## Computed effective hole mass and band gap, crystals of three elements

This table holds the effective hole mass and band gap of 6 crystals of three elements, calculated with optB88-vdW in SIESTA 5.4.2. The mean atomic mass in the table is not a calculated result. It follows from the formula.

```
crystal,hole mass (mₑ),mean atomic mass (u),band gap (eV)
HfIN (R-3m),0.6,106,0.8
WMoS4 (P-6m2),0.7,68,0.9
AlIn3N4 (Cm),0.2,53,0.3
Na4Br3Cl (Pm-3m),1.1,46,4.5
SiSnC2 (R3m),0.4,43,1.1
ZnSiN2 (Pna2_1),1.2,30,3.6
```

Of all entries, Na4Br3Cl comes out with the largest band gap (4.5 eV). The smallest band gap is that of AlIn3N4, at 0.3 eV. As a rule in this table, a larger band gap goes together with a larger effective hole mass. I note Na4Br3Cl against ZnSiN2 as an exception: the band gap is 4.5 eV vs. 3.6 eV, so the band gap of Na4Br3Cl is larger, while its effective hole mass, 1.1 mₑ, is smaller than the 1.2 mₑ I get for ZnSiN2.